UPET calculations with PET-OMat-S+D3(BJ) gave the maximum shift of a host atom and defect formation energy of the 8 point defects in crystals that contain oxygen in the table.

```
crystal        crystal structure                                             defect  max. shift of a host atom (Å)  defect formation energy (eV)
NaLiTa2O6                     R3                  He interstitial, cell of 41 atoms                          0.158                         0.939
HfSn3O8                     C222         Sn vacancy (site 1 of 2), cell of 35 atoms                          0.747                        12.159
HfSiGe2Sn4O16               Fmmm  Si-on-Sn antisite (site 2 of 2), cell of 24 atoms                          0.227                        -2.279
SiGe3O8                     P2/m  Si-on-Ge antisite (site 1 of 2), cell of 48 atoms                          0.089                        -2.872
MgZnCdO3                    P3m1                       Mg vacancy, cell of 23 atoms                          0.301                         8.458
ZrO2                        Pbcn                       Zr vacancy, cell of 23 atoms                          0.385                        17.307
LaYAl2O6                     R32                       Al vacancy, cell of 39 atoms                          0.549                        12.030
SrTiO3          cubic perovskite                Ti-on-Sr antisite, cell of 40 atoms                          0.052                         5.069
```

A larger maximum shift of a host atom generally goes with a higher defect formation energy here, though not in every case. The tendency fails for the Si-on-Sn antisite in HfSiGe2Sn4O16 compared with the Ti-on-Sr antisite in SrTiO3. Its maximum shift of a host atom is larger (0.227 Å against 0.052 Å), but its defect formation energy is lower (-2.279 eV against 5.069 eV). No crystal in the table exceeds the Sn vacancy in HfSn3O8 in maximum shift of a host atom (0.747 Å), and none falls below the Ti-on-Sr antisite in SrTiO3 (0.052 Å). The energies refer to neutral defects and to atoms taken from or returned to the pure elements.